The table lists the calculated substitution energy and maximum atomic spin moment of 6 point defects in crystals that contain hafnium, obtained with r2SCAN+D3(BJ)-ATM in the unnamed plane-wave code.

```
crystal     crystal structure                      defect  substitution energy (eV)  max. spin moment of an atom (μB)
Hf3TiO8                 P-43m   Y-doped, cell of 48 atoms                       2.3                             0.045
HfNb3O6                   R-3  La-doped, cell of 40 atoms                       1.8                             0.120
HfO2                 P4_2/nmc  Bi-doped, cell of 48 atoms                       8.9                             0.157
ZrHf2TiO8               P-42m  Ta-doped, cell of 48 atoms                       3.1                             0.346
HfW2O8                  P-3m1  Ta-doped, cell of 33 atoms                       0.9                             0.587
ZrHf3Se3S5                 Cm   V-doped, cell of 24 atoms                       2.9                             1.271
```

V-doped ZrHf3Se3S5 has the largest maximum atomic spin moment in the table, at 1.271 μB, and Y-doped Hf3TiO8 the smallest, at 0.045 μB. Here substitution energy gives no clear indication of maximum atomic spin moment.

The defects are neutral, and their energies refer to atoms exchanged with the pure elements.